This table collects calculated values for 7 point defects in crystals that contain nitrogen. The properties shown are distance to the site's neighbours, change in volume per atom and maximum gap near the Fermi level, and every value comes from r2SCAN calculations in VASP.

```
crystal    crystal structure                      defect  mean distance to neighbours (Å)  change in volume (%)  max. gap near the Fermi level (eV)
BaSi6N8O                Imm2  Ga-doped, cell of 32 atoms                           1.8550                  2.14                               4.429
Zn2SiSnN4                 Pc                    12.5% Al                           1.9117                  0.18                               1.942
Al2Ga3N5               I-4m2                      25% Zn                           2.0186                  1.53                               2.586
Si3Ge3N8                 P-6  Sb-doped, cell of 28 atoms                           2.0340                  4.25                               1.860
InN              zinc blende                    6.25% Zr                           2.0876                  0.46                               0.206
GaIn5N6                 P31m  Mg-doped, cell of 36 atoms                           2.1237                 -0.87                               0.518
Hf3N4                  I-43d                    16.7% Mn                           2.3109                  2.28                               0.493
```

- There is a tendency in the table: where the distance to the site's neighbours is larger, the maximum gap near the Fermi level is usually smaller. It is a tendency, not a strict law, so some crystals may not follow it.
- One exception is given by Al2Ga3N5 with 25% Zn and Zn2SiSnN4 with 12.5% Al, with values of distance to the site's neighbours of 2.0186 Å and 1.9117 Å and values of maximum gap near the Fermi level of 2.586 eV and 1.942 eV. Here the crystal with the larger distance to the site's neighbours, Al2Ga3N5 with 25% Zn, has the larger maximum gap near the Fermi level.
- Among these crystals, the distance to the site's neighbours is largest for Hf3N4 with 16.7% Mn, where it reaches 2.3109 Å. It is smallest for Ga-doped BaSi6N8O, at 1.8550 Å.
- The 3 crystals that contain silicon have a mean distance to the site's neighbours of 1.9336 Å, while the rest have a mean of 2.1352 Å.